I have now computed band gap and effective hole mass for 11 crystals of space group Pmn2_1 with rev-vdW-DF2, running VASP, and the results are collected in the following table. Unlike the other columns, the mean atomic mass needs no calculation beyond the formula.

| crystal | band gap (eV) | hole mass (mₑ) | mean atomic mass (u) |
|---|---|---|---|
| ZnSnTe2 | 0.30 | 0.401 | 109.82 |
| Sn2PF | 0.49 | 0.500 | 71.85 |
| GePbPBr | 0.49 | 0.389 | 97.68 |
| SnPbTeSe | 0.56 | 0.239 | 133.12 |
| Sn2SeS | 0.59 | 0.245 | 87.11 |
| Mo2Te3Se | 0.68 | 1.471 | 108.95 |
| Ge2NF | 0.68 | 0.729 | 44.57 |
| Mo2Se3S | 0.80 | 0.953 | 76.81 |
| Ge2NCl | 0.83 | 0.763 | 48.68 |
| GeO | 1.22 | 0.517 | 44.31 |
| SnO | 1.43 | 0.884 | 67.35 |

I find the largest band gap for SnO, at 1.43 eV, and the smallest band gap for ZnSnTe2, at 0.30 eV. As far as I can see, the band gap tends to run against the mean atomic mass: where the mean atomic mass is higher, the band gap is usually smaller. I note an exception in Mo2Te3Se compared with Sn2PF: its mean atomic mass is higher (108.95 u versus 71.85 u), while its band gap is larger (0.68 eV versus 0.49 eV). Ge2NF and GeO have nearly the same mean atomic mass (44.57 u and 44.31 u), yet their band gap differs clearly, at 0.68 eV against 1.22 eV. The mean band gap differs between the two groups, at 0.51 eV for the 3 crystals that contain tellurium and 0.82 eV for all others.